For 8 point defects in crystals that contain boron, I calculated the defect formation energy, maximum gap near the Fermi level and outward shift of the neighbours with PBE, using GPAW 26.7.0. The values are collected below.

| crystal | crystal structure | defect | defect formation energy (eV) | max. gap near the Fermi level (eV) | mean outward shift of neighbours (Å) |
|---|---|---|---|---|---|
| AlBAs2 | P-4m2 | Al-on-B antisite, cell of 32 atoms | −1.580 | 0.622 | 0.28 |
| B2SeC | R3m | Se vacancy, cell of 27 atoms | 0.412 | 1.482 | −0.24 |
| GaB2As3 | Imm2 | As-on-Ga antisite, cell of 30 atoms | 1.963 | 0.218 | 0.12 |
| BP | – | B-on-P antisite, sheet, cell of 32 atoms | 2.536 | 0.645 | −0.13 |
| AlBP2 | Pm | P vacancy (site 4 of 6), cell of 23 atoms | 2.743 | 0.752 | 0.28 |
| B6As | R-3m | As-on-B antisite (next to 6 B), cell of 28 atoms | 4.635 | 1.028 | 0.15 |
| BaZnBO3F | P-6 | F vacancy, cell of 27 atoms | 5.355 | 1.879 | −0.54 |
| BPO4 | I-4 | P vacancy, cell of 29 atoms | 11.690 | 4.583 | −0.24 |

There is a general tendency for the outward shift of the neighbours to be smaller in crystals whose maximum gap near the Fermi level is larger, with some departures. This does not hold for the P vacancy in AlBP2 and the As-on-Ga antisite in GaB2As3. Although the maximum gap near the Fermi level of the P vacancy in AlBP2 is larger (0.752 eV compared with 0.218 eV), its outward shift of the neighbours is larger (0.28 Å compared with 0.12 Å). The As-on-B antisite in B6As and the B-on-P antisite in BP do not follow the tendency either. For the As-on-B antisite in B6As the maximum gap near the Fermi level is larger (1.028 eV, as opposed to 0.645 eV for the B-on-P antisite in BP), whereas its outward shift of the neighbours is larger, 0.15 Å compared with −0.13 Å. Of the crystals listed, 3 contain arsenic. Their mean outward shift of the neighbours is 0.18 Å, while the others have a mean of −0.17 Å.